The table below lists the ionisation energy, band gap and surface energy of 13 films that contain nitrogen, all calculated with PBEsol in GPAW 26.7.0.

| crystal | crystal structure | film | ionisation energy (eV) | band gap (eV) | surface energy (J/m²) |
|---|---|---|---|---|---|
| BN(110) | zinc blende | 12.7 Å | 6.697 | 2.420 | 3.2 |
| ScInN2(010) | Pmmn | 4.6 Å | 4.175 | 1.302 | 1.0 |
| HfWN2O2(010) | Pc | 5.0 Å | 7.399 | 2.350 | 0.5 |
| Zn2NCl(010) | Pna2_1 | 7.3 Å | 6.280 | 2.236 | 0.8 |
| Ca2HN(10-10) | P-3m1 | 12.0 Å | 2.057 | 0.706 | 0.9 |
| MgSiN2(100) | Pna2_1 | 13.2 Å | 4.864 | 2.310 | 2.0 |
| Al4N3F3(100) | C2 | 16.2 Å | 4.816 | 1.682 | 1.9 |
| Ti2N2O(010) | Cmc2_1 | 6.0 Å | 4.814 | 2.173 | 1.4 |
| Al3AsN2(11-20) | P3m1 | 4.9 Å | 4.661 | 0.402 | 0.9 |
| In3As2N(100) | Imm2 | 8.1 Å | 5.092 | 0.761 | 0.6 |
| YAl2N3(110) | Cmc2_1 | 5.0 Å | 3.506 | 1.761 | 1.7 |
| SrZnNF(100) | P4/nmm | 7.3 Å | 4.635 | 1.033 | 0.7 |
| NbNO(010) | P2_1/c | 7.5 Å | 3.139 | 0.862 | 2.9 |

The two ends of the range in ionisation energy are marked by HfWN2O2(010), with 7.399 eV, and by Ca2HN(10-10), with 2.057 eV. The ionisation energy and the band gap broadly rise together. Where the ionisation energy is higher, the band gap is usually larger too. The trend does not hold for every pair. For In3As2N(100) the ionisation energy is 5.092 eV, higher than the 3.506 eV of YAl2N3(110), but the band gap of In3As2N(100) is 0.761 eV, which is smaller than the 1.761 eV found for YAl2N3(110). Another such case concerns Al3AsN2(11-20) and NbNO(010). Of the two, Al3AsN2(11-20) has the higher ionisation energy, 4.661 eV as opposed to 3.139 eV. Even so, its band gap is smaller, with 0.402 eV for Al3AsN2(11-20) and 0.862 eV for NbNO(010).